## Calculated volume per atom, net spin moment per atom and formation energy for crystals that contain germanium

Take 12 crystals that contain germanium. Their volume per atom, net spin moment per atom and formation energy were worked out with PBE+U in VASP 6.6.1, and that is what the table shows. The mean atomic mass column is different from the others, since it comes straight from the formula rather than from any calculation.

| crystal | structure | mean atomic mass (u) | volume per atom (Å³) | net moment per atom (μB) | formation energy (eV/atom) |
|---|---|---|---|---|---|
| Rb3MnGe2O7 | C2/c | 43.7 | 19.39 | 0.308 | -2.065 |
| Cs2FeGe2O6 | C222_1 | 51.2 | 18.79 | 0.364 | -2.053 |
| Eu2Re15Ge2 | R-3m | 170.6 | 17.23 | 0.743 | 0.280 |
| EuV6Ge6 | P6/mmm | 68.7 | 15.91 | 0.000 | -0.306 |
| Na2MnGe2O6 | Fdd2 | 31.1 | 15.14 | 0.455 | -2.134 |
| Cs2Co2Ge2O7 | P-31m | 49.3 | 14.13 | 0.000 | -1.704 |
| Cs2Ni2Ge2O7 | P-31m | 49.3 | 13.86 | 0.000 | -1.682 |
| La2Mn2GeO9 | C2/m | 43.2 | 12.59 | 0.429 | -2.697 |
| Cr2GeO4 | I2_12_12_1 | 34.4 | 12.33 | 0.000 | -2.019 |
| NaNiGe2O6 | C2/c | 32.3 | 12.04 | 0.100 | -1.814 |
| Mg3MnGe2O8 | P2_1/c | 28.7 | 11.61 | 0.357 | -2.572 |
| MnCoGeO4 | C2/m | 35.8 | 11.31 | 0.000 | -1.875 |

If you run down the column, Eu2Re15Ge2 has the highest formation energy at 0.280 eV/atom, and La2Mn2GeO9 has the lowest at -2.697 eV/atom. There is a tendency here: where the mean atomic mass is higher, the formation energy is usually higher too. The tendency does not hold for every pair. Rb3MnGe2O7 has the higher mean atomic mass (43.7 u against 32.3 u for NaNiGe2O6), yet its formation energy of -2.065 eV/atom is lower than that of NaNiGe2O6, at -1.814 eV/atom. Comparing Cs2FeGe2O6 with MnCoGeO4 gives another case that breaks the pattern, since Cs2FeGe2O6 has the higher mean atomic mass, 51.2 u compared with 35.8 u, and yet its formation energy of -2.053 eV/atom is lower than the -1.875 eV/atom of MnCoGeO4.